All the values in the table below come from calculations, not measurements: PBE in Quantum ESPRESSO was used to work out the electron affinity, surface energy and band gap of 9 films that contain carbon.

```
crystal	crystal structure	film	electron affinity (eV)	surface energy (J/m²)	band gap (eV)
In2CO(11-20)	R3m	3.7 Å	4.592	0.7	0.433
SnGeSiC(11-20)	P3m1	7.5 Å	4.392	0.8	0.161
Al2CS(11-20)	R-3m	6.4 Å	4.239	1.4	0.466
CO2(001)	P4_12_12	4.2 Å	3.801	-0.8	5.210
BaCd2TeC(11-20)	P3m1	8.8 Å	3.189	0.3	0.670
HfSiC2(11-20)	R3m	6.6 Å	2.966	1.5	0.803
CaBe2CS(11-20)	P3m1	5.1 Å	2.080	0.7	1.262
Na4ZrCO6(100)	C2	9.3 Å	1.506	0.5	2.837
Li2CN2(100)	I4/mmm	3.7 Å	1.409	0.3	3.533
```

As a rule, crystals with a larger electron affinity have a smaller band gap, though there are exceptions. Compared with CaBe2CS(11-20), CO2(001) has the larger electron affinity (3.801 eV against 2.080 eV), yet its band gap of 5.210 eV is larger than the 1.262 eV of CaBe2CS(11-20). The mean band gap is 2.827 eV for the 3 crystals that contain oxygen, and 1.149 eV for those that do not. The band gap ranges from 0.161 eV for SnGeSiC(11-20) up to 5.210 eV for CO2(001).